**Calculated distance to the site's neighbours and density of states near the Fermi level for point defects in crystals that contain nitrogen**

The table below lists distance to the site's neighbours and density of states near the Fermi level for 18 point defects in crystals that contain nitrogen, calculated with PBEsol in VASP.

| crystal | crystal structure | defect | mean distance to neighbours (Å) | DOS within 0.4 eV of the Fermi level (states/eV per atom) |
|---|---|---|---|---|
| Ta2W3C2N3 | P3m1 | 16.7% H | 2.1429 | 0.21 |
| TaN | P-62m | O-doped, cell of 36 atoms | 2.1666 | 0.15 |
| Hf2TiVN4 | Cmmm | 25% Zr | 2.1994 | 0.44 |
| TaMoN2 | P-6m2 | Nb-doped, cell of 36 atoms | 2.2096 | 0.42 |
| Ta2W3CN4 | P-6m2 | O-doped, cell of 40 atoms | 2.2334 | 0.37 |
| Hf5TiN6 | P4/mmm | 20% Zr | 2.2529 | 0.34 |
| Hf2Ti3CN4 | R-3m | 16.7% Zr | 2.2561 | 0.36 |
| YSc6N7 | R-3m | 14.3% O | 2.2919 | 0.14 |
| Ti4CN3 | Pm-3m | S-doped, cell of 32 atoms | 2.2943 | 0.41 |
| Zr2HfN3 | Immm | 6.67% O | 2.3294 | 0.33 |
| ZrHfTiN3 | P3m1 | F-doped, cell of 24 atoms | 2.3639 | 0.38 |
| TaNbCN | Pmm2 | 12.5% P | 2.4334 | 0.36 |
| Hf3CN2 | P2/m | S-doped, cell of 24 atoms | 2.4424 | 0.27 |
| Zr3CN2 | P-6m2 | P-doped, cell of 36 atoms | 2.4520 | 0.28 |
| ZrMoN2 | P-6m2 | Pb-doped, cell of 36 atoms | 2.4974 | 0.39 |
| Zr4Ni2N | Fd-3m | Ti-doped, cell of 28 atoms | 2.5149 | 0.99 |
| Hf2Ti2C3N | R-3m | 16.7% P | 2.5941 | 0.28 |
| Zr3N2 | R-3c | 16.7% Pb | 2.6825 | 0.41 |

The density of states near the Fermi level ranges from 0.14 states/eV per atom for YSc6N7 with 14.3% O to 0.99 states/eV per atom for Ti-doped Zr4Ni2N. No clear connection between the distance to the site's neighbours and the density of states near the Fermi level is apparent in these data. Although Pb-doped ZrMoN2 and Ti-doped Zr4Ni2N are close in distance to the site's neighbours, at 2.4974 Å and 2.5149 Å, their density of states near the Fermi level is 0.39 states/eV per atom and 0.99 states/eV per atom respectively.